Electron affinity and minimum direct gap in films with (010) faces that contain oxygen

I calculated the electron affinity and minimum direct gap of 9 films with (010) faces that contain oxygen with r2SCAN+rVV10 in VASP, and the table below lists the results. I used structures relaxed with r2SCAN as input for these calculations.

```
crystal         crystal structure    film  electron affinity (eV)  minimum direct gap (eV)
TiGeO4(010)                  Cmmm  12.9 Å                   6.432                    1.702
ZrGeO4(010)                  Cmmm   6.7 Å                   5.485                    2.342
SnSiO4(010)                  Cmmm  12.9 Å                   5.436                    2.214
NbVO5(010)                     Cm   9.2 Å                   4.952                    2.203
Ta2O5(010)                   Pmmn  19.5 Å                   4.426                    2.384
LiHC2O2(010)                  P-1   4.7 Å                   3.249                    3.311
Bi2O3(010)                 P2_1/c   8.1 Å                   2.372                    3.075
Sc2HfGeO7(010)                 Cm   4.4 Å                   2.177                    3.873
ZrO2(010)                  P2_1/c   7.8 Å                   1.350                    2.487
```

In this set the minimum direct gap is smallest for TiGeO4(010) (1.702 eV) and largest for Sc2HfGeO7(010) (3.873 eV). There is a tendency for the electron affinity to be smaller in crystals whose minimum direct gap is larger, but it does not hold for every pair. An exception I find is ZrGeO4(010), whose minimum direct gap (2.342 eV) is larger than that of NbVO5(010) (2.203 eV) while its electron affinity (5.485 eV) is larger than that of NbVO5(010) (4.952 eV). LiHC2O2(010) and ZrO2(010) likewise break the pattern. Of the two, LiHC2O2(010) has the larger minimum direct gap, 3.311 eV against 2.487 eV for ZrO2(010). Even so, the electron affinity I obtained for LiHC2O2(010), 3.249 eV, is larger than the 1.350 eV of ZrO2(010).